Calculations with PBE, performed in CP2K 2026.2, provide the volume per atom, formation energy and density of 14 crystals that contain silicon, which are shown in the table. Unlike the other columns, the mean atomic mass is not calculated but is fixed by the chemical formula.

```
crystal              volume per atom (Å³)  formation energy (eV/atom)  density (g/cm³)  mean atomic mass (u)
Ni3PtSi2Pb2 (Pm)                   16.838                      -0.201            10.38                105.22
Nb6SiPb (Pm-3)                     18.106                      -0.070             9.09                 99.09
Ni2Pd2Pt2Si3 (Amm2)                13.833                      -0.559            10.73                 89.40
Hf2Ti3W3Si8 (Pmm2)                 15.666                      -0.286             8.46                 79.80
SiGe7 (C2/m)                       23.641                       0.017             4.71                 67.06
NiPdSiGe (Pmm2)                    14.165                      -0.283             7.79                 66.46
Co2PtSi6 (Immm)                    13.931                      -0.402             6.38                 53.50
Si6GeSn2C3 (Cm)                    17.714                       0.382             4.02                 42.88
Si7Sn (P-43m)                      22.094                       0.092             2.96                 39.41
Si8GeSn2C5 (Cm)                    15.784                       0.469             3.91                 37.17
SiGe5N8 (F-43m)                    10.075                      -0.045             5.92                 35.95
Ti2NiSi6 (Immm)                    15.444                      -0.272             3.86                 35.88
Ti2CrSi6 (C222)                    13.366                      -0.444             4.37                 35.14
ZrSiO4 (I4_1/a)                    10.134                      -3.025             5.01                 30.55
```

In general, the formation energy is higher where the volume per atom is larger, with some exceptions. A case that does not fit is that of Hf2Ti3W3Si8 and SiGe5N8. The volume per atom is 15.666 Å³ for Hf2Ti3W3Si8 and 10.075 Å³ for SiGe5N8, and the formation energy is -0.286 eV/atom and -0.045 eV/atom, so the crystal with the larger volume per atom here has the lower formation energy. The mean formation energy is 0.314 eV/atom among the 3 crystals that contain tin and -0.506 eV/atom among those that do not.